Summary of lattice parameter c and formation energy for crystals of space group P-3m1 that contain hydrogen

For 8 crystals of space group P-3m1 that contain hydrogen we calculated the lattice parameter c and formation energy with MACE-MPA-0 in MACE. The values are set out in the following table.

```
crystal,c (Å),formation energy (eV/atom)
Ca2MgNi3H9,6.06,-0.43
CeY2H9,9.21,-0.62
Ca2HN,6.27,-0.77
SrMg2FeH8,6.55,-0.44
CaMg2Ni3H9,5.97,-0.32
Ba2NaLiPd2H6,6.09,-0.46
CeLu2H9,8.90,-0.61
La2CeH9,9.55,-0.63
```

On the whole, crystals with a higher formation energy have a smaller lattice parameter c. Compare CeY2H9 with Ca2HN: formation energy -0.62 eV/atom against -0.77 eV/atom, lattice parameter c 9.21 Å against 6.27 Å. Here the higher formation energy comes with a larger lattice parameter c, contrary to the tendency. The 3 crystals that contain cerium have a mean lattice parameter c of 9.22 Å, against 6.19 Å for the remainder.